The table lists the maximum atomic spin moment and volume per atom of 6 crystals that contain gold, calculated with PBEsol in VASP 6.6.1. The mean atomic mass is not a calculated quantity. It follows directly from the chemical formula.

```
crystal             mean atomic mass (u)  max. spin moment of an atom (μB)  volume per atom (Å³)
Fe3Au (Cu3Au type)                    91                             2.502                  12.7
Co7Au2Sn3 (P3m1)                      97                             1.605                  14.1
Mn2Au3Ir3 (P-4m2)                    160                             3.774                  14.8
TiAg2Au (P4/mmm)                     115                             0.707                  16.7
In2CoAu (P3m1)                       121                             1.339                  18.6
In3CoAu2 (P3m1)                      133                             1.447                  19.3
```

- The data show a general trend of volume per atom rising with mean atomic mass.
- For Mn2Au3Ir3 and In2CoAu the trend does not hold: Mn2Au3Ir3 has the higher mean atomic mass (160 u, 121 u for In2CoAu), and its volume per atom of 14.8 Å³ is smaller than the 18.6 Å³ of In2CoAu.
- The volume per atom of In3CoAu2, 19.3 Å³, is the maximum of the set. The minimum, 12.7 Å³, belongs to Fe3Au.
- Averaged over the 3 crystals that contain cobalt, the volume per atom is 17.3 Å³. The other crystals average 14.7 Å³.